For 9 crystals that contain nickel, the maximum atomic spin moments were calculated in VASP with AM05+U, and the table collects the results. The geometries used here came from an earlier relaxation with r2SCAN. The mean atomic mass was not a calculated result but followed from the formula.

| crystal | max. spin moment of an atom (μB) | mean atomic mass (u) |
|---|---|---|
| Ti2FeNiO6 (R3) | 3.730 | 31 |
| Ba2NiF6 (I4/mmm) | 1.864 | 50 |
| CsNiF3 (cubic perovskite) | 1.840 | 50 |
| KNiF3 (cubic perovskite) | 1.827 | 31 |
| Mg4Zn3NiO8 (P3m1) | 1.780 | 30 |
| Mg4ZnNi3O8 (P-6m2) | 1.762 | 29 |
| Mg2ZnNiO4 (Pm) | 1.761 | 30 |
| TiNiO3 (R-3) | 1.732 | 31 |
| MgNiO2 (P-6m2) | 1.666 | 29 |

- On the whole, the mean atomic mass rose with the maximum atomic spin moment, though not in every case.
- Mg4Zn3NiO8 and TiNiO3 went against this. Mg4Zn3NiO8 had the larger maximum atomic spin moment, 1.780 μB against 1.732 μB, but its mean atomic mass, 30 u, was lower than the 31 u of TiNiO3.
- At the top of the range in maximum atomic spin moment stood Ti2FeNiO6 with 3.730 μB, and at the bottom MgNiO2 with 1.666 μB.
- A close match in maximum atomic spin moment between CsNiF3 and KNiF3, 1.840 μB and 1.827 μB, did not carry over to the mean atomic mass, which was 50 u and 31 u.